### Volume per atom and density of crystals of space group P6_3/mcm

Below are volume per atom and density of 6 crystals of space group P6_3/mcm. They come from PET-MAD-S 1.6 calculations run in UPET 0.3.1. The mean atomic mass comes directly from the formula, not from the calculations.

```
crystal   mean atomic mass (u)  volume per atom (Å³)  density (g/cm³)
W5Ge3                      142                  15.2            15.51
Hf5Si3                     122                  18.3            11.06
Hf5Ga3                     138                  19.6            11.70
Zr5GaSn3                    98                  21.5             7.58
Zr5ZnPb3                   127                  22.1             9.55
Zr5Bi4                     144                  23.9             9.97
```

The largest volume per atom belongs to Zr5Bi4. The smallest belongs to W5Ge3. The density and the volume per atom tend to move in opposite directions. Zr5Bi4 and Zr5GaSn3 go against the tendency. The density is higher for Zr5Bi4, at 9.97 g/cm³ against 7.58 g/cm³. Its volume per atom is still larger, at 23.9 Å³ against 21.5 Å³. Despite its larger volume per atom, Zr5Bi4 has the higher density. Its mean atomic mass is 144 u, while that of Zr5GaSn3 is 98 u. The heavier atoms outweigh the extra volume. For the 3 crystals that contain zirconium, the mean volume per atom is 22.5 Å³. For the rest it is 17.7 Å³.